Calculated formation energy, density of states near the Fermi level and volume per atom of crystals that contain hafnium

This table gives calculated formation energy, density of states near the Fermi level and volume per atom for 12 crystals that contain hafnium. The method is PBE, and the calculations were done in SIESTA.

```
crystal           formation energy (eV/atom)  DOS within 0.2 eV of the Fermi level (states/eV per atom)  volume per atom (Å³)
HfTi2N2O (I4mm)                      -2.0797                                                        0.5                  10.6
HfTi3N4 (C2/m)                       -1.9198                                                        0.4                  10.3
Hf2CO (R-3m)                         -1.8027                                                        0.3                  12.5
Hf4MoN5 (R-3m)                       -1.5790                                                        0.4                  11.5
HfMoN2 (Pmm2)                        -1.2187                                                        0.1                  11.0
MgHfP2 (R-3m)                        -0.9301                                                        0.2                  19.0
HfTaNbC3 (P3m1)                      -0.8102                                                        0.3                  11.7
Hf2Ti4CN (P-3m1)                     -0.7481                                                        0.8                  15.2
ZrHfNi6 (P-6m2)                      -0.4922                                                        0.3                  13.0
HfTaNi6 (P-6m2)                      -0.4307                                                        0.5                  12.6
HfNb3Si4 (Pmmm)                      -0.3710                                                        0.5                  16.4
HfTi (R-3m)                           0.1198                                                        1.7                  20.1
```

The volume per atom mostly follows the formation energy. A higher formation energy usually comes with a larger volume per atom. Not every crystal fits. HfTaNi6 has the higher formation energy (-0.4307 eV/atom, against -0.9301 eV/atom for MgHfP2) but the smaller volume per atom (12.6 Å³, against 19.0 Å³). Among these crystals, HfTi has the largest volume per atom (20.1 Å³) and HfTi3N4 the smallest volume per atom (10.3 Å³). The 5 crystals that contain nitrogen have a mean volume per atom of 11.7 Å³. For the others, the mean is 15.0 Å³.